Formation energy, basal-plane lattice thermal conductivity at 300 K and elastic constant C12 of crystals that contain oxygen

What follows is a table of 7 crystals that contain oxygen. The formation energy, basal-plane lattice thermal conductivity at 300 K and elastic constant C12 given for each were calculated in VASP 6.6.1 with PBEsol.

| crystal | formation energy (eV/atom) | basal-plane lattice thermal conductivity at 300 K (W/(m K)) | C12 (GPa) |
|---|---|---|---|
| SrSb2O6 (P-31m) | −2.0183 | 11.1 | 107 |
| Mg5ZnO6 (P4/mmm) | −2.5863 | 23.8 | 62 |
| Ba2ZrTiO6 (P4mm) | −3.3087 | 5.2 | 101 |
| ScInO3 (R32) | −2.6217 | 9.9 | 154 |
| AlBO3 (R-3c) | −2.8255 | 42.9 | 145 |
| MgTiO3 (R-3) | −3.0788 | 11.5 | 145 |
| HfO2 (I4_1/amd) | −3.6494 | 19.9 | 107 |

For the crystals at hand, the basal-plane lattice thermal conductivity at 300 K does not follow the elastic constant C12 in any recognisable way. Of all the crystals in the table, ScInO3 has the highest elastic constant C12, 154 GPa, and Mg5ZnO6 the lowest, 62 GPa.